### Results for crystals of space group Fm-3m that contain oxygen: band gap, density and lattice parameter a

Below are calculated values for 8 crystals of space group Fm-3m that contain oxygen. The table gives the band gap, density and lattice parameter a, computed with AM05 in VASP. The mean atomic mass column is not computed. It is fixed by the chemical formula.

| crystal | mean atomic mass (u) | band gap (eV) | density (g/cm³) | a (Å) |
|---|---|---|---|---|
| CaAsO3 | 33 | 0.41 | 4.63 | 7.76 |
| Sr2TaAlO6 | 48 | 3.60 | 6.74 | 7.79 |
| Sr2ZnWO6 | 52 | 2.74 | 6.88 | 7.95 |
| Sr2TaGaO6 | 52 | 3.95 | 7.04 | 7.90 |
| Sr2TaInO6 | 57 | 4.26 | 6.89 | 8.18 |
| Ba2HfTiO6 | 60 | 2.41 | 7.39 | 8.12 |
| ZrSnPb2O6 | 72 | 2.52 | 8.65 | 8.21 |
| HfTiPb2O6 | 74 | 2.36 | 9.50 | 8.02 |

At the top of the range in band gap is Sr2TaInO6, with 4.26 eV. At the bottom is CaAsO3, with 0.41 eV. The lattice parameter a does not follow the band gap in any clear way here. Down the group, the band gap rises without a break: Sr2TaAlO6 3.60 eV, Sr2TaGaO6 3.95 eV, Sr2TaInO6 4.26 eV.

AM05 usually gives band gaps that are smaller than measured values.